Longitudinal speed of sound, Poisson's ratio and Fermi velocity in a set of crystals of space group Cmcm

For 6 crystals of space group Cmcm the calculated longitudinal speed of sound, Poisson's ratio and Fermi velocity are given below. The calculations used r2SCAN and were run in the unnamed plane-wave code.

| crystal | longitudinal speed of sound (km/s) | Poisson's ratio | mean Fermi velocity (×10⁵ m/s) |
|---|---|---|---|
| ThIr | 3.4 | 0.424 | 6.5 |
| ThRh | 3.5 | 0.413 | 6.1 |
| ThPt | 3.4 | 0.403 | 5.8 |
| ThGa | 3.8 | 0.255 | 3.9 |
| ThAl | 4.0 | 0.267 | 3.7 |
| ThAu | 3.1 | 0.388 | 3.4 |

The Fermi velocity is highest for ThIr, with 6.5 ×10⁵ m/s, and lowest for ThAu, with 3.4 ×10⁵ m/s. Crystals with a higher Poisson's ratio tend to have a higher Fermi velocity as well, though not in every case. The tendency does not hold for ThAu and ThGa. Although ThAu has the higher Poisson's ratio, 0.388 compared with 0.255, its Fermi velocity of 3.4 ×10⁵ m/s is lower than the 3.9 ×10⁵ m/s of ThGa.